Calculated density, electron mean free path at 300 K and phonon-limited resistivity at 300 K (method r2SCAN, code unnamed) are tabulated for 15 crystals that contain zirconium.

| crystal | density (g/cm³) | electron mean free path at 300 K (nm) | resistivity from phonons at 300 K (μΩ cm) |
|---|---|---|---|
| YZrN2 (R-3m) | 6.572 | 9 | 13.91 |
| ZrNbC2 (P4/mmm) | 7.150 | 5 | 26.34 |
| Zr3CN2 (Immm) | 7.001 | 7 | 14.15 |
| ZrRu2Si2 (I4/mmm) | 7.482 | 7 | 20.50 |
| Zr2AlN (P6_3/mmc) | 5.656 | 7 | 24.77 |
| ZrTiTaSi6 (P2) | 6.020 | 14 | 14.24 |
| ZrTaSi (Fmmm) | 9.557 | 6 | 26.87 |
| ZrTa3Si2 (Fmm2) | 11.428 | 5 | 33.34 |
| ZrTaVSi6 (P2) | 6.252 | 14 | 19.12 |
| Zr5C2N3 (P-6m2) | 6.765 | 3 | 61.17 |
| ZrTaAlC (P-6m2) | 8.268 | 5 | 39.50 |
| ZrH2 (I4/mmm) | 5.637 | 15 | 14.59 |
| Zr3C2N (I4/mmm) | 6.773 | 10 | 15.61 |
| K2ZrRuO6 (Fm-3m) | 4.763 | 10 | 16.01 |
| ZrTi3C4 (Cmmm) | 5.385 | 19 | 15.74 |

Across the table, the electron mean free path at 300 K largely falls as the density rises. The trend does not hold for ZrRu2Si2 compared with Zr5C2N3. With a density of 7.482 g/cm³ against 6.765 g/cm³, ZrRu2Si2 still has the longer electron mean free path at 300 K, 7 nm against 3 nm. A similar density does not imply a similar electron mean free path at 300 K: Zr2AlN has 5.656 g/cm³ and 7 nm, ZrH2 has 5.637 g/cm³ and 15 nm.